# Table of maximum atomic spin moment and maximum gap near the Fermi level for point defects in crystals that contain sulfur

Each row gives maximum atomic spin moment and maximum gap near the Fermi level for one of 8 point defects in crystals that contain sulfur. The numbers were calculated with HSE06, using the unnamed code. The crystal structures were relaxed beforehand with PBEsol.

| crystal | crystal structure | defect | max. spin moment of an atom (μB) | max. gap near the Fermi level (eV) |
|---|---|---|---|---|
| Sr2GeS4 | P2_1/m | Lu-doped, cell of 28 atoms | 0.2 | 1.364 |
| CdSO4 | Pmn2_1 | P-doped, cell of 24 atoms | 0.3 | 2.600 |
| Zn3HgS4 | P-4m2 | Cu-doped, +1.2% biaxial strain in the (001) plane, cell of 32 atoms | 0.3 | 1.926 |
| Bi2SO2 | I4/mmm | Bi vacancy, cell of 24 atoms | 0.5 | 1.620 |
| FeAg2SnS4 | Fmm2 | Ge-doped, cell of 32 atoms | 3.4 | 1.484 |
| TiNiBi2S6 | R3 | Ge-doped, cell of 40 atoms | 1.5 | 0.666 |
| ZnCdSeS | Pmm2 | Mn-doped, +0.75% biaxial strain in the (100) plane, cell of 32 atoms | 4.3 | 1.927 |
| SrSnS3 | Pnma | Bi-doped, cell of 40 atoms | 0.1 | 0.794 |

The maximum gap near the Fermi level ranges from 0.666 eV for Ge-doped TiNiBi2S6 to 2.600 eV for P-doped CdSO4. The maximum atomic spin moment does not follow the maximum gap near the Fermi level in any obvious way. The maximum gap near the Fermi level of Cu-doped Zn3HgS4 (1.926 eV) is close to that of Mn-doped ZnCdSeS (1.927 eV). The maximum atomic spin moment, however, is 0.3 μB for Cu-doped Zn3HgS4 and 4.3 μB for Mn-doped ZnCdSeS.